Minimum optical phonon frequency, bulk modulus, Poisson's ratio and mean nearest-neighbour distance of elemental crystals

Below are 18 elemental crystals with their minimum optical phonon frequency, bulk modulus, Poisson's ratio and mean nearest-neighbour distance. All values were calculated with PET-MAD-S 1.6 using UPET.

| crystal | min. optical phonon at Γ (cm⁻¹) | bulk modulus (GPa) | Poisson's ratio | mean nearest-neighbour distance (Å) |
|---|---|---|---|---|
| Lu (hcp) | 51 | 42.1 | 0.29 | 3.401 |
| Ag (hcp) | 67 | 82.0 | 0.33 | 2.902 |
| Ge (R-3) | 69 | 59.0 | 0.21 | 2.468 |
| Pd (hcp) | 71 | 169.1 | 0.39 | 2.754 |
| Ge (Ia-3) | 80 | 60.2 | 0.22 | 2.433 |
| Hf (hcp) | 82 | 80.8 | 0.25 | 3.141 |
| Te (P3_221) | 83 | 17.8 | 0.30 | 2.831 |
| Te (P3_121) | 84 | 17.7 | 0.30 | 2.831 |
| Al (P6_3/mmc) | 94 | 86.1 | 0.34 | 2.820 |
| Cu (hcp) | 110 | 137.9 | 0.34 | 2.527 |
| Li (R-3m) | 112 | 13.4 | 0.29 | 3.093 |
| Sb (R-3m) | 119 | 34.0 | 0.24 | 2.915 |
| Mg (hcp) | 122 | 37.7 | 0.27 | 3.175 |
| Li (hcp) | 127 | 13.4 | 0.31 | 3.091 |
| Ti (P6/mmm) | 146 | 103.5 | 0.27 | 2.706 |
| Al (hcp) | 159 | 86.0 | 0.34 | 2.816 |
| Si (Ia-3) | 176 | 85.7 | 0.20 | 2.325 |
| Ru (hcp) | 188 | 263.1 | 0.26 | 2.645 |

Of all entries, Pd has the highest Poisson's ratio, at 0.39, and Si the lowest, at 0.20. Poisson's ratio does not follow bulk modulus in any clear way across these crystals. Compare Al (hcp) and Si: bulk modulus 86.0 GPa and 85.7 GPa, Poisson's ratio 0.34 and 0.20. Similar in one, clearly apart in the other.